**Crystals of three elements: mean nearest-neighbour distance, maximum zone-centre phonon frequency without LO shift and minimum direct gap**

The table below lists mean nearest-neighbour distance, maximum zone-centre phonon frequency without LO shift and minimum direct gap for 6 crystals of three elements. All values were calculated with r2SCAN in VASP.

| crystal | structure | mean nearest-neighbour distance (Å) | max. phonon at Γ, no LO shift (cm⁻¹) | minimum direct gap (eV) |
|---|---|---|---|---|
| BaPbO2 | P4/mmm | 2.6782 | 299 | 0.936 |
| TlAgSe | Pnma | 2.8628 | 155 | 0.908 |
| Al3SbAs2 | Imm2 | 2.4920 | 355 | 1.369 |
| Al4P3N | P-43m | 2.1237 | 525 | 1.003 |
| Sc3AlN4 | Pmmm | 2.1664 | 699 | 0.700 |
| KCdI3 | cubic perovskite | 3.2180 | 115 | 0.673 |

The mean nearest-neighbour distance ranges from 2.1237 Å for Al4P3N to 3.2180 Å for KCdI3. Crystals with a larger mean nearest-neighbour distance mostly have a lower maximum zone-centre phonon frequency without LO shift. It is a tendency, not a strict rule. Sc3AlN4 and Al4P3N go against this. Sc3AlN4 has the larger mean nearest-neighbour distance, 2.1664 Å against 2.1237 Å. Yet its maximum zone-centre phonon frequency without LO shift is higher, 699 cm⁻¹ against 525 cm⁻¹.